### Calculated values of transverse speed of sound, shear modulus, longitudinal speed of sound and Poisson's ratio across crystals of space group Pm-3m

For 8 crystals of space group Pm-3m, the table reports the transverse speed of sound, shear modulus, longitudinal speed of sound and Poisson's ratio. All entries come from SevenNet-l3i5 calculations that we run in SevenNet.

```
crystal,transverse speed of sound (km/s),shear modulus (GPa),longitudinal speed of sound (km/s),Poisson's ratio
Ba3PbO,1.6,15.73,3.1,0.3179
SnPb3Te4,1.7,21.76,3.0,0.2639
Sr3PbO,1.9,19.73,3.2,0.2492
Ca3PbO,2.6,33.21,4.6,0.2690
VAl3N,2.8,29.18,6.0,0.3597
Zn3CdO4,2.8,54.10,5.8,0.3477
Sc3ZnO,2.9,36.94,5.6,0.3126
ZrHf3N4,3.2,119.82,5.9,0.2991
```

A higher transverse speed of sound mostly goes with a higher shear modulus in this set. One exception is Sr3PbO: its transverse speed of sound is higher than that of SnPb3Te4 (1.9 km/s against 1.7 km/s), yet its shear modulus is lower (19.73 GPa against 21.76 GPa). We split the table into the 4 crystals that contain lead and the others. Their mean shear modulus is 22.61 GPa and 60.01 GPa, respectively. The shear modulus ranges from 15.73 GPa for Ba3PbO to 119.82 GPa for ZrHf3N4. In the series Ca3PbO 33.21 GPa, Sr3PbO 19.73 GPa, Ba3PbO 15.73 GPa, one element moves down its group of the periodic table, and the shear modulus decreases with every step.